Crystals with the zinc-blende structure compared by Fermi velocities

For 6 crystals with the zinc-blende structure, the table gives the Fermi velocities as calculated with LDA in GPAW. The structures come from an earlier relaxation with PBEsol. We obtain the mean atomic mass from the formula alone, not from the calculations.

```
crystal  mean atomic mass (u)  mean Fermi velocity (×10⁵ m/s)
PtSe                    137.0                             6.5
TaC                      96.5                             6.8
CrGe                     62.3                             1.6
NbC                      52.5                             5.3
CoSi                     43.5                             5.8
NaS                      27.5                             1.2
```

Crystals with a higher Fermi velocity mostly have a higher mean atomic mass as well. The tendency fails for CoSi against CrGe: the Fermi velocity of CoSi is higher (5.8 ×10⁵ m/s versus 1.6 ×10⁵ m/s), and still its mean atomic mass is lower (43.5 u versus 62.3 u). TaC has the highest Fermi velocity in the table, 6.8 ×10⁵ m/s, and NaS has the lowest Fermi velocity, 1.2 ×10⁵ m/s.